The table gives minimum direct gaps for 7 crystals that contain fluorine, calculated with PBE+D3(BJ) in PySCF. The structures used here had been relaxed with PBE. The mean atomic mass is not a calculated result but follows from the formula.

```
crystal,structure,minimum direct gap (eV),mean atomic mass (u)
LiAgF2,I-42d,1.34,38.2
LiAgF2,P3m1,1.81,38.2
LiAgF2,P6_3/mmc,2.03,38.2
RbF,zinc blende,4.94,52.2
RbF,P6_3/mmc,4.96,52.2
RbF,rock salt,5.49,52.2
RbF,CsCl type,5.86,52.2
```

At the ends of the minimum direct gap range stand LiAgF2 (I-42d), with 1.34 eV, and RbF (CsCl type), with 5.86 eV. Mean atomic mass and minimum direct gap tend to rise together in this table. The 3 crystals that contain lithium have a mean minimum direct gap of 1.73 eV, the others one of 5.31 eV.